# Drude plasma energy and product of resistivity and mean free path across elemental crystals

The table below lists the Drude plasma energy and product of resistivity and mean free path of 9 elemental crystals, all calculated with PBEsol in FLEUR. The atomic positions and cells were relaxed with r2SCAN first, and the calculations here were run on those structures.

| crystal | structure | Drude plasma energy (eV) | resistivity × mean free path (×10⁻¹⁶ Ω m²) |
|---|---|---|---|
| Rh | fcc | 10.07 | 3.253 |
| Pt | fcc | 8.77 | 3.486 |
| Rh | hcp | 8.33 | 3.702 |
| Ir | hcp | 9.27 | 3.897 |
| Pt | hcp | 8.25 | 3.970 |
| Al | bcc | 13.60 | 4.464 |
| Ru | hcp | 8.79 | 4.632 |
| Pd | R-3m | 5.95 | 4.704 |
| Al | fcc | 12.45 | 4.997 |

Of all the crystals listed, Al (bcc) has the highest Drude plasma energy and Pd the lowest Drude plasma energy: 13.60 eV and 5.95 eV, respectively. In this set, knowing the Drude plasma energy doesn't tell you much about the product of resistivity and mean free path. A similar Drude plasma energy doesn't mean a similar product of resistivity and mean free path here. Pt (fcc) and Ru have 8.77 eV and 8.79 eV, but 3.486 ×10⁻¹⁶ Ω m² and 4.632 ×10⁻¹⁶ Ω m².